### Values of Drude plasma energy and lattice parameter a in crystals of the Cu3Au type that contain tin

The table covers 7 crystals of the Cu3Au type that contain tin. Their Drude plasma energy and lattice parameter a were obtained from calculations with PBE in VASP.

```
crystal  Drude plasma energy (eV)  a (Å)
Mg3Sn                       7.079  4.488
YSn3                        7.275  4.724
Ag3Sn                       7.768  4.265
Pt3Sn                       2.231  4.060
LaSn3                       6.783  4.820
AuSn3                       7.757  4.644
La3Sn                       4.042  5.045
```

The Drude plasma energy does not follow the lattice parameter a in any clear way.